The electron affinity, minimum direct gap and ionisation energy of single layers

The table lists the electron affinity, minimum direct gap and ionisation energy of 6 single layers, calculated with HSEsol in VASP 6.6.1. The crystal structures were relaxed beforehand with LDA.

| crystal | electron affinity (eV) | minimum direct gap (eV) | ionisation energy (eV) |
|---|---|---|---|
| Pb2SeS | 2.9 | 1.814 | 4.7 |
| Ge2SeS | 3.1 | 1.517 | 4.6 |
| Sn2SeS | 3.1 | 1.536 | 4.6 |
| WMoSe4 | 3.6 | 2.128 | 5.7 |
| Cd2SeS | 4.4 | 2.449 | 5.6 |
| HfSnS4 | 6.1 | 1.900 | 7.1 |

Of all entries, the largest minimum direct gap belongs to Cd2SeS (2.449 eV) and the smallest minimum direct gap to Ge2SeS (1.517 eV). The minimum direct gap and the ionisation energy tend to rise together in this table. Take Cd2SeS and HfSnS4. The minimum direct gap of Cd2SeS is larger, 2.449 eV against 1.900 eV, but its ionisation energy, 5.6 eV, is lower than that of HfSnS4, 7.1 eV.